Calculated values of elastic constant C11 and longitudinal speed of sound are given for 14 crystals that contain potassium. All calculations were carried out in VASP at the PBE level.

| crystal | C11 (GPa) | longitudinal speed of sound (km/s) |
|---|---|---|
| K2ReI6 (Fm-3m) | 12.9 | 1.79 |
| K2ReBr6 (Fm-3m) | 16.0 | 2.07 |
| KTlI2 (P4/mmm) | 31.3 | 2.09 |
| K2Pb2SbP (P3m1) | 38.3 | 2.61 |
| K5Ca2P3 (I4/mmm) | 43.2 | 4.62 |
| K2BaS2 (P-3m1) | 45.0 | 3.90 |
| KPbCl3 (cubic perovskite) | 51.6 | 3.22 |
| KF (rock salt) | 60.5 | 4.63 |
| KAg2PS4 (I-42m) | 61.8 | 3.85 |
| KCoF3 (cubic perovskite) | 101.8 | 5.41 |
| KMnF3 (cubic perovskite) | 109.1 | 5.51 |
| KNiF3 (cubic perovskite) | 130.1 | 5.69 |
| KSbO3 (R-3) | 162.3 | 4.99 |
| KLaZr2O6 (P4/mmm) | 286.6 | 7.10 |

The highest longitudinal speed of sound in the table is found for KLaZr2O6 (7.10 km/s), the lowest for K2ReI6 (1.79 km/s). In general, a higher elastic constant C11 goes with a higher longitudinal speed of sound in this table, although the relation does not hold for every pair. Against this tendency, the longitudinal speed of sound of KPbCl3 (3.22 km/s) is lower than that of K5Ca2P3 (4.62 km/s), even though the elastic constant C11 of KPbCl3 (51.6 GPa) is higher than that of K5Ca2P3 (43.2 GPa). When the table is divided into the 4 crystals that contain fluorine and the rest, mean values of the longitudinal speed of sound of 5.31 km/s and 3.62 km/s are found.